Calculated maximum atomic spin moment and gap between filled and empty levels of point defects in crystals that contain oxygen

We report the maximum atomic spin moment and gap between filled and empty levels of 10 point defects in crystals that contain oxygen. The values were obtained from AM05 calculations in SIESTA. The geometries come from an earlier relaxation with r2SCAN.

```
crystal    crystal structure                                      defect  max. spin moment of an atom (μB)  gap between filled and empty levels (eV)
Ba6Ni5O15                R32                  Ag-doped, cell of 26 atoms                             1.734                                      0.00
Al2O3                   Pbcn                  Pb-doped, cell of 40 atoms                             0.267                                      0.00
CsClO3                P2_1/m                                      25% Se                             0.247                                      0.65
Ga2O3                   C2/m  Ga vacancy (4-fold site), cell of 29 atoms                             0.788                                      0.00
BiVO4               I4_1/amd                  Si-doped, cell of 36 atoms                             0.893                                      0.27
K3NbO8                 I-42m  K vacancy (12-fold site), cell of 23 atoms                             0.120                                      0.00
ZnGeO3                   R-3                  Au-doped, cell of 40 atoms                             0.488                                      0.00
MnAlO3                   P-1                  Zn-doped, cell of 30 atoms                             3.549                                      0.14
YAlO3                   Pnma                  Pb-doped, cell of 40 atoms                             0.268                                      0.18
Li2PNO2               Cmc2_1                                     12.5% C                             0.653                                      0.92
```

We find no clear link between the maximum atomic spin moment and the gap between filled and empty levels in this set.